Crystals of three elements and their maximum atomic spin moment, degree of spin polarisation near the Fermi level and density of states near the Fermi level

Below you will find 6 crystals of three elements. Their maximum atomic spin moment, degree of spin polarisation near the Fermi level and density of states near the Fermi level were computed with optB88-vdW in SIESTA. We did not relax the structures with the same method. They had already been relaxed with rev-vdW-DF2. The mean atomic mass in the table is not a calculated result. It follows directly from the formula.

```
crystal          max. spin moment of an atom (μB)  degree of spin polarisation (%)  mean atomic mass (u)  DOS within 0.2 eV of the Fermi level (states/eV per atom)
ReWS4 (P-6m2)                               0.340                             13.6                 83.05                                                      0.560
CoSb2Te4 (R-3m)                             0.526                             14.0                116.12                                                      0.612
ReMoTe4 (P-6m2)                             0.363                             17.2                132.09                                                      0.607
MoSn2S6 (C2/m)                              0.500                             39.3                 58.41                                                      0.460
CrSbI (P-6m2)                               3.875                             76.5                100.22                                                      0.761
VAsI (P-6m2)                                2.955                             97.2                 84.25                                                      0.601
```

The highest density of states near the Fermi level in the table belongs to CrSbI (0.761 states/eV per atom). The lowest density of states near the Fermi level belongs to MoSn2S6 (0.460 states/eV per atom). On the whole, a higher mean atomic mass goes with a higher density of states near the Fermi level in this table. Expect some exceptions. An example that breaks the pattern: ReMoTe4 (mean atomic mass 132.09 u, density of states near the Fermi level 0.607 states/eV per atom) and CrSbI (mean atomic mass 100.22 u, density of states near the Fermi level 0.761 states/eV per atom). Although the mean atomic mass of ReMoTe4 is higher, its density of states near the Fermi level is lower.